Listed below are 14 crystals of two elements together with their density and volume per atom. These quantities were computed at the PBE level, and the unnamed code was used for all calculations.

| crystal | density (g/cm³) | volume per atom (Å³) |
|---|---|---|
| Be2Cl (P6/mmm) | 1.7 | 16.9 |
| Mg3I2 (R-3c) | 2.9 | 37.8 |
| Cs2Si3 (P-3m1) | 3.4 | 33.7 |
| AgCl (wurtzite) | 4.3 | 27.8 |
| InF (wurtzite) | 4.3 | 25.6 |
| CdSe (Imm2) | 5.3 | 29.7 |
| Mg3W (Cu3Au type) | 5.8 | 18.5 |
| Y2Os (cubic Laves) | 8.9 | 22.8 |
| LiHg2 (cubic Laves) | 9.1 | 24.8 |
| Ru2Sn (I4/mmm) | 11.0 | 16.1 |
| W2B5 (R-3m) | 11.8 | 8.5 |
| WMo3 (I4/mmm) | 12.1 | 16.2 |
| Ta2N (P-31m) | 15.5 | 13.5 |
| Ta5W3 (Cm) | 17.4 | 17.4 |

- The volume per atom ranges from 8.5 Å³ for W2B5 to 37.8 Å³ for Mg3I2.
- Crystals with a larger volume per atom tend to have a lower density.
- Contrary to this tendency, CdSe has a larger volume per atom than Be2Cl (29.7 Å³ against 16.9 Å³), while its density is higher (5.3 g/cm³ against 1.7 g/cm³).
- For CdSe, a larger volume per atom is found than for Be2Cl, yet its density is higher. The reason is the mean atomic mass, which amounts to 95.7 u for CdSe and 17.8 u for Be2Cl. Because the density is the ratio of mean atomic mass to volume per atom, the heavier atoms of CdSe account for the difference.
- For the 4 crystals that contain tungsten, the volume per atom averages 15.1 Å³, against 24.9 Å³ for all other entries.